## Band gaps across crystals that contain bromine

The table below lists the band gaps of 11 crystals that contain bromine, calculated with HSE06@PBE in GPAW. The crystal structures were relaxed with rev-vdW-DF2 before these calculations. The mean atomic mass in the table is not a calculated result. It follows directly from the formula.

\begin{tabular}{lrrr}
\hline
crystal & structure & band gap (eV) & mean atomic mass (u) \\
\hline
PbIBr & P3m1 & 3.10 & 138.0 \\
PbIBr & R3m & 3.09 & 138.0 \\
HgBr2 & P4\_2/nmc & 2.36 & 120.1 \\
CdSnI3Br & Cm & 2.34 & 115.3 \\
CdSnIBr3 & Cm & 2.76 & 99.6 \\
SnBr2 & Pnma & 3.06 & 92.8 \\
In2BrCl & Amm2 & 1.49 & 86.2 \\
ZnCdBr4 & P2/m & 3.91 & 82.9 \\
GaSBr & Pmmn & 2.22 & 60.6 \\
MoBr2O2 & Cc & 2.31 & 57.6 \\
LiBr & I4/mmm & 5.71 & 43.4 \\
\hline
\end{tabular}

Sorting the crystals by band gap does not bring any clear order into the mean atomic mass. PbIBr (R3m) and SnBr2 have nearly the same band gap (3.09 eV and 3.06 eV) but clearly different mean atomic masses (138.0 u and 92.8 u).